# Mean nearest-neighbour distance and formation energy computed for crystals of space group I4mm

What follows is a table of mean nearest-neighbour distance and formation energy for 17 crystals of space group I4mm, computed with r2SCAN in the unnamed code. I should add that the mean atomic mass was not calculated in the runs. You get it from the formula alone.

| crystal | mean nearest-neighbour distance (Å) | formation energy (eV/atom) | mean atomic mass (u) |
|---|---|---|---|
| Ta4Cr3RuN4 | 2.1010 | -0.7769 | 86.4 |
| Sr3ZrRuO7 | 2.1475 | -2.8224 | 47.3 |
| NbAlPb2O6 | 2.0991 | -2.3574 | 63.0 |
| NbWO5 | 1.8678 | -2.3645 | 51.0 |
| Ni3IrSi2Ge2 | 2.3955 | -0.2991 | 71.2 |
| Cs2PbI5Br | 3.1952 | -1.1988 | 131.9 |
| K2TaNbO6 | 2.1088 | -2.8489 | 44.8 |
| Al6CoCuMo | 2.4642 | -0.0278 | 42.3 |
| BaSrIrO4 | 2.1678 | -2.1397 | 68.7 |
| Ta4CrRu3N4 | 2.1174 | -0.6983 | 94.6 |
| BaSrTi2O6 | 2.0770 | -3.4316 | 41.7 |
| Y4Cu4SeS3O4 | 2.3108 | -2.2453 | 53.1 |
| KLaRuO4 | 2.0990 | -2.1555 | 49.0 |
| Fe2Si3Ge | 2.3420 | -0.0939 | 44.8 |
| Nb2V2Si4As3P | 2.5470 | -0.5503 | 54.6 |
| Cs2PtCl5F | 2.5310 | -1.6580 | 73.0 |
| BaCu4Pb3Te8 | 2.7552 | -0.4123 | 127.1 |

On the whole, the mean nearest-neighbour distance goes up with the formation energy: where the formation energy is higher, the mean nearest-neighbour distance is mostly larger too. Compare Fe2Si3Ge with Cs2PbI5Br: the formation energy is -0.0939 eV/atom for Fe2Si3Ge and -1.1988 eV/atom for Cs2PbI5Br, so Fe2Si3Ge has the higher formation energy. Even so, its mean nearest-neighbour distance of 2.3420 Å is smaller than the 3.1952 Å of Cs2PbI5Br.

If you separate out the 8 crystals that contain oxygen, their mean formation energy is -2.5457 eV/atom, compared with -0.6350 eV/atom for the rest. The formation energy is highest for Al6CoCuMo (-0.0278 eV/atom) and lowest for BaSrTi2O6 (-3.4316 eV/atom).